Films with (001) faces compared by surface energy and mean nearest-neighbour distance

The table lists the surface energy and mean nearest-neighbour distance of 14 films with (001) faces, all calculated with MACE-MPA-0 in MACE.

```
crystal         crystal structure    film  surface energy (J/m²)  mean nearest-neighbour distance (Å)
NbPt2(001)                   Immm  16.9 Å                   2.01                                2.818
AgCl(001)               rock salt   8.4 Å                   0.15                                2.785
Pd3Pt2(001)                  Immm  20.9 Å                   1.76                                2.763
W2Mo(001)                    Fmmm   6.7 Å                   3.18                                2.728
MnGe(001)                   P2_13   4.8 Å                   1.12                                2.449
Ga2Ni3Sb2(001)               C2/m  15.4 Å                   0.65                                2.441
Al4Ni3(001)                  C2/m   6.2 Å                   1.89                                2.412
AlCo(001)                   P2_13  11.4 Å                   2.02                                2.383
NiSi(001)                   P2_13  13.4 Å                   1.24                                2.334
ZrN(001)                rock salt   6.8 Å                   1.42                                2.260
VB(001)                      Cmcm   7.4 Å                   3.89                                1.967
MnB(001)                     Pnma   8.2 Å                   3.00                                1.926
GaInO3(001)                  C2/m  11.8 Å                   1.25                                1.917
TiFe2O5(001)                 Cmcm  10.1 Å                   0.94                                1.908
```

We find no clear link between the surface energy and the mean nearest-neighbour distance for this set of crystals.